Listed are 8 crystals of space group P-62m that contain nitrogen with their volume per atom, minimum direct gap and lattice parameter c, as calculated with LDA in CP2K 2026.2.

\begin{tabular}{lrrr}
\hline
crystal & volume per atom (Å³) & minimum direct gap (eV) & c (Å) \\
\hline
B6AsN5 & 10.02 & 0.7 & 6.633 \\
B6PN5 & 9.80 & 0.9 & 6.619 \\
InBN2 & 11.93 & 1.1 & 6.050 \\
ScB5N6 & 9.13 & 2.4 & 6.001 \\
AlBN2 & 10.64 & 2.5 & 6.290 \\
InB5N6 & 9.78 & 3.2 & 6.346 \\
AlB5N6 & 9.27 & 3.7 & 6.365 \\
GaB5N6 & 9.43 & 3.7 & 6.407 \\
\hline
\end{tabular}

The largest lattice parameter c is found for B6AsN5 and the smallest lattice parameter c for ScB5N6, at 6.633 Å and 6.001 Å. Across these crystals, the lattice parameter c gives no clear indication of the minimum direct gap.